### Computed values: mean nearest-neighbour distance and in-plane Young's modulus of single layers

In this example, UPET and PET-OMAD-S were used to calculate the mean nearest-neighbour distance and in-plane Young's modulus for 6 single layers, and the results are collected in the table below.

| crystal | mean nearest-neighbour distance (Å) | in-plane Young's modulus (N/m) |
|---|---|---|
| BAs | 1.946 | 111.66 |
| Si | 2.239 | 70.13 |
| InSbTe3 | 2.956 | 40.72 |
| SnTeSe | 2.797 | 33.91 |
| SnTe2 | 2.933 | 30.05 |
| SnI2 | 3.159 | 12.79 |

Among these crystals, SnI2 has the largest mean nearest-neighbour distance (3.159 Å). The smallest value, 1.946 Å, is found for BAs. One trend stands out: when the mean nearest-neighbour distance is larger, the in-plane Young's modulus is in most cases lower. Not every pair follows it. Compare InSbTe3 and SnTeSe: the mean nearest-neighbour distance of InSbTe3 is 2.956 Å, that of SnTeSe is 2.797 Å, but for the in-plane Young's modulus we find 40.72 N/m for InSbTe3 and 33.91 N/m for SnTeSe, so the in-plane Young's modulus of InSbTe3 is higher.